In this example we look at 11 point defects in crystals that contain calcium. For each of them the table gives the maximum gap near the Fermi level and defect formation energy, all calculated with PBE using the unnamed plane-wave code.

| crystal | crystal structure | defect | max. gap near the Fermi level (eV) | defect formation energy (eV) |
|---|---|---|---|---|
| CaCrO4 | I4_1/amd | O vacancy, cell of 35 atoms | 1.113 | 4.1 |
| CaGe2O5 | P-1 | Ge vacancy (site 3 of 3), cell of 31 atoms | 2.286 | 10.8 |
| CsCaCl3 | Cmmm | Cs vacancy, −1.5% biaxial strain in the (110) plane, cell of 29 atoms | 5.528 | 5.4 |
| CaH2 | Pnma | O interstitial, cell of 49 atoms | 3.115 | −3.6 |
| Ca2Mg4AsN3 | Cm | Ca interstitial, cell of 51 atoms | 0.442 | 2.2 |
| CaZnPI | R3m | Ca-on-Zn antisite, cell of 28 atoms | 1.502 | −2.3 |
| CaTe | rock salt | Ca vacancy, cell of 31 atoms | 1.654 | 1.9 |
| Ca4BiPO | I4mm | O vacancy, cell of 34 atoms | 0.537 | 6.3 |
| CaGa4O7 | C2/c | Ga vacancy (site 2 of 2), cell of 23 atoms | 1.946 | 9.4 |
| Ba3CaCl4F4 | I4mm | Cl vacancy (13-fold site), cell of 23 atoms | 4.171 | 4.4 |
| CaO | I4/mmm | O vacancy, +3% biaxial strain in the (001) plane, cell of 31 atoms | 2.461 | 6.5 |

Of all the crystals listed, the Ge vacancy in CaGe2O5 has the highest defect formation energy (10.8 eV) and the O interstitial in CaH2 the lowest (−3.6 eV). For these crystals, the defect formation energy varies without any clear link to the maximum gap near the Fermi level.